Calculated density of states near the Fermi level and surface energy for films with (010) faces

This table covers 9 films with (010) faces. Listed are density of states near the Fermi level and surface energy, calculated at the PBEsol level with VASP 6.6.1.

| crystal | crystal structure | film | DOS within 0.2 eV of the Fermi level (states/eV per atom) | surface energy (J/m²) |
|---|---|---|---|---|
| VW(010) | Cmmm | 6.6 Å | 1.124 | 3.263 |
| HfTiN(010) | Cmmm | 7.5 Å | 0.934 | 2.830 |
| MgScGe2(010) | Amm2 | 6.1 Å | 0.753 | 1.227 |
| ScVSi2Ge2(010) | Amm2 | 5.4 Å | 0.791 | 1.717 |
| SiC(010) | Cm | 7.4 Å | 0.364 | 1.276 |
| TaWSi4(010) | Cmmm | 11.9 Å | 0.433 | 2.492 |
| VMo3(010) | Cmmm | 6.6 Å | 1.106 | 3.169 |
| NiPdSi2(010) | P2_1/m | 8.5 Å | 0.409 | 1.841 |
| Al3CoRhRu(010) | Amm2 | 6.2 Å | 0.796 | 2.492 |

- Density of states near the Fermi level generally follows surface energy: crystals whose surface energy is higher mostly have a higher density of states near the Fermi level.
- TaWSi4(010) and ScVSi2Ge2(010) run against this tendency. TaWSi4(010) has the higher surface energy, 2.492 J/m² against 1.717 J/m², yet its density of states near the Fermi level is lower: 0.433 states/eV per atom against 0.791 states/eV per atom.
- At the top of the surface energy range is VW(010) with 3.263 J/m². At the bottom is MgScGe2(010) with 1.227 J/m².
- The 4 crystals that contain silicon have a mean surface energy of 1.832 J/m². The others average 2.596 J/m².